# Crystals that contain nickel: calculated density of states near the Fermi level and Fermi velocity

The following table contains calculated values of the density of states near the Fermi level and Fermi velocity for 11 crystals that contain nickel. The calculations were performed in GPAW with LDA. The calculations were performed on structures that had been relaxed beforehand with PBEsol. The mean atomic mass is included for reference. It is determined by the formula, not by the calculations.

| crystal | structure | DOS within 0.2 eV of the Fermi level (states/eV per atom) | mean atomic mass (u) | mean Fermi velocity (×10⁵ m/s) |
|---|---|---|---|---|
| FeNiPt2 | P4/mmm | 0.968 | 126 | 3.227 |
| NiWMo | P3m1 | 1.060 | 113 | 3.497 |
| MnNiRhSn | F-43m | 0.753 | 84 | 3.956 |
| NiMo2 | fluorite | 1.292 | 84 | 3.513 |
| NiRuGe2 | P4/mmm | 0.510 | 76 | 4.220 |
| NiCu | R-3m | 0.836 | 61 | 3.556 |
| Co2Ni | CdI2 type | 0.965 | 59 | 3.279 |
| NbNiSi2 | Pmmm | 0.505 | 52 | 4.214 |
| CoNi2Si | Heusler | 1.261 | 51 | 2.139 |
| CoNiS2 | P-3m1 | 0.862 | 45 | 3.134 |
| AlNi | CsCl type | 0.406 | 43 | 7.510 |

As a rule, though not without exceptions, the crystals with the higher density of states near the Fermi level are those with the lower Fermi velocity. The tendency is not followed by NiMo2 and CoNiS2. Here NiMo2 has the higher density of states near the Fermi level, 1.292 states/eV per atom compared with 0.862 states/eV per atom, while its Fermi velocity of 3.513 ×10⁵ m/s is higher than the value of 3.134 ×10⁵ m/s for CoNiS2. The density of states near the Fermi level ranges from 0.406 states/eV per atom for AlNi to 1.292 states/eV per atom for NiMo2.